The following table contains the maximum shift of a host atom and defect formation energy of 7 point defects in crystals that contain scandium. These values were obtained by calculation with MACE-MPA-0, run in MACE 0.3.16.

| crystal | crystal structure | defect | max. shift of a host atom (Å) | defect formation energy (eV) |
|---|---|---|---|---|
| YScInN3 | P3m1 | In-on-Sc antisite (site 1 of 2), cell of 36 atoms | 0.087 | 4.5 |
| ScTaMo4 | F-43m | Mo vacancy, cell of 23 atoms | 0.070 | 2.3 |
| LuScTa2O8 | P2 | Ta interstitial, cell of 25 atoms | 0.363 | 5.3 |
| LaSc2GaO6 | R3 | O interstitial, cell of 41 atoms | 0.776 | 0.9 |
| ScAlBi2O6 | R3 | Sc-on-Bi antisite (site 2 of 2), cell of 30 atoms | 0.333 | -4.9 |
| Sc2Te2Se | P-6m2 | Sc vacancy (3-fold site), cell of 34 atoms | 0.307 | 2.4 |
| Sc2O3 | R-3c | Sc interstitial, cell of 41 atoms | 0.478 | 10.0 |

Of the crystals in the table, the O interstitial in LaSc2GaO6 had the largest maximum shift of a host atom, at 0.776 Å, and the Mo vacancy in ScTaMo4 the smallest, at 0.070 Å. The maximum shift of a host atom and the defect formation energy did not appear to be related in any clear way for these crystals. For the 4 crystals in the table that contain oxygen, the maximum shift of a host atom averaged 0.487 Å. The remaining crystals averaged 0.155 Å.